Selected crystals of two elements and their calculated density of states near the Fermi level and Fermi velocity

This table gives calculated values of the density of states near the Fermi level and Fermi velocity for 16 crystals of two elements. The calculations used PBE+SOC and were carried out in GPAW. Prior to these calculations, the structures were relaxed with PBEsol.

| crystal | structure | DOS within 0.2 eV of the Fermi level (states/eV per atom) | mean Fermi velocity (×10⁵ m/s) |
|---|---|---|---|
| Si3C | R3m | 0.21 | 7.5 |
| TaN | NiAs type | 0.22 | 4.7 |
| Al2Au | antifluorite | 0.28 | 10.3 |
| HfN | rock salt | 0.30 | 10.8 |
| TiN | rock salt | 0.41 | 7.2 |
| Re3N | P-6m2 | 0.45 | 5.7 |
| TiSi2 | Immm | 0.46 | 6.0 |
| MoN | NiAs type | 0.47 | 6.8 |
| PdTe2 | CdI2 type | 0.50 | 6.2 |
| WN | WC type | 0.53 | 6.6 |
| TiAg | P4/nmm | 0.56 | 4.1 |
| CuMo | R-3m | 0.73 | 5.8 |
| TiRu | P4/nmm | 0.85 | 3.3 |
| NbCu | R-3m | 0.85 | 5.4 |
| YTe | WC type | 1.32 | 2.7 |
| TiTa | CsCl type | 1.88 | 3.7 |

In general, the Fermi velocity tends to be lower where the density of states near the Fermi level is higher. MoN and TaN do not follow the tendency. The density of states near the Fermi level is 0.47 states/eV per atom for MoN and 0.22 states/eV per atom for TaN, so higher for MoN, while the Fermi velocity of MoN (6.8 ×10⁵ m/s) is higher than that of TaN (4.7 ×10⁵ m/s). In the comparison of WN with Re3N, the expected relation is again not observed: WN shows the higher density of states near the Fermi level (0.53 states/eV per atom versus 0.45 states/eV per atom), and yet its Fermi velocity of 6.6 ×10⁵ m/s is higher than the value of 5.7 ×10⁵ m/s for Re3N. The density of states near the Fermi level ranges from 0.21 states/eV per atom for Si3C to 1.88 states/eV per atom for TiTa.